Defect formation energy, outward shift of the neighbours and maximum shift of a host atom of tellurium vacancies

The table below has 12 tellurium vacancies in it. The columns are defect formation energy, outward shift of the neighbours and maximum shift of a host atom. None of it is measured. It all comes from PET-OMAD-S runs in UPET.

| crystal | crystal structure | defect | defect formation energy (eV) | mean outward shift of neighbours (Å) | max. shift of a host atom (Å) |
|---|---|---|---|---|---|
| SnPb4Te3Se2 | R3m | Te vacancy (site 3 of 3), cell of 29 atoms | 1.884 | −0.023 | 0.14 |
| TiBeTeC | R3m | Te vacancy, cell of 27 atoms | 1.050 | 0.055 | 0.20 |
| CdPb5Te6 | C2/m | Te vacancy (next to 6 Pb), cell of 23 atoms | 1.783 | −0.066 | 0.22 |
| Pb3TeSe2 | Immm | Te vacancy, cell of 29 atoms | 1.792 | −0.145 | 0.25 |
| Pb4TeSeS2 | C2/m | Te vacancy, cell of 31 atoms | 1.931 | −0.041 | 0.30 |
| HfTeSe | – | Te vacancy, sheet, cell of 47 atoms | 2.032 | 0.359 | 0.36 |
| Zn4TeSeS2 | P3m1 | Te vacancy (site 1 of 2), cell of 47 atoms | 1.903 | −0.396 | 0.70 |
| ZnCd2Te2Se | P3m1 | Te vacancy (next to 1 Cd and 3 Zn), cell of 23 atoms | 2.810 | −0.091 | 0.92 |
| Cd3TeSe2 | Cmc2_1 | Te vacancy, cell of 35 atoms | 2.504 | −0.389 | 1.07 |
| Hg3Te2Se | P3m1 | Te vacancy (site 1 of 2), cell of 23 atoms | 1.595 | −0.496 | 1.13 |
| Cd3Te2Se | C2 | Te vacancy, cell of 23 atoms | 2.125 | −0.143 | 1.16 |
| Ge2TeS | Cm | Te vacancy (site 2 of 2), cell of 31 atoms | 1.302 | −0.725 | 3.33 |

Put the outward shift of the neighbours next to the maximum shift of a host atom. Mostly, when one goes up, the other goes down. The trend isn't perfect. Compare the Te vacancy in HfTeSe with the Te vacancy in CdPb5Te6. Outward shift of the neighbours: 0.359 Å and −0.066 Å. Maximum shift of a host atom: 0.36 Å and 0.22 Å. So the Te vacancy in HfTeSe has the larger outward shift of the neighbours, but its maximum shift of a host atom is larger.

There are 3 crystals here that contain sulfur. On average their outward shift of the neighbours is −0.387 Å, against −0.104 Å for the remaining ones. For the outward shift of the neighbours, the two ends are the Te vacancy in HfTeSe at 0.359 Å and the Te vacancy in Ge2TeS at −0.725 Å. The defect energies are for neutral defects. The reference is the pure elements, which the atoms are exchanged with.